### Electron affinity and ionisation energy of films that contain germanium

We have now calculated the electron affinity and ionisation energy for 9 films that contain germanium, using PBE+D3 in VASP, and the results are collected in the table. The crystal structures were relaxed beforehand with PBE.

```
crystal         crystal structure              film  electron affinity (eV)  ionisation energy (eV)
SiGeO4(010)                P2_1/c             8.7 Å                    5.59                   8.393
GeSnO4(001)                P2_1/c            10.3 Å                    6.13                   7.200
SiGeN2O(010)                   Cm             7.5 Å                    4.91                   6.440
Ge3N4(0001)                P6_3/m             7.8 Å                    5.30                   5.948
Si2GeN4(010)               P2_1/m             7.5 Å                    4.94                   5.840
Si2GeC(11-20)                 R3m             3.6 Å                    4.13                   5.010
MgGeN2(11-20)                P3m1             9.7 Å                    4.14                   4.847
SiGeSn2(001)                 C2/m  22.5 Å, H-capped                    4.27                   4.290
CaGaGeH(11-20)               P3m1            10.4 Å                    3.63                   4.160
```

GeSnO4(001) comes out on top for electron affinity with 6.13 eV, while CaGaGeH(11-20) sits at the bottom with 3.63 eV. On the whole, the electron affinity follows the ionisation energy upward, although some crystals may not fit the trend.

Compare Si2GeC(11-20) with SiGeSn2(001). The ionisation energy is higher for Si2GeC(11-20) (5.010 eV against 4.290 eV), but the electron affinity of Si2GeC(11-20) is smaller (4.13 eV against 4.27 eV). The 3 crystals that contain oxygen have a mean electron affinity of 5.54 eV, compared with 4.40 eV for the rest.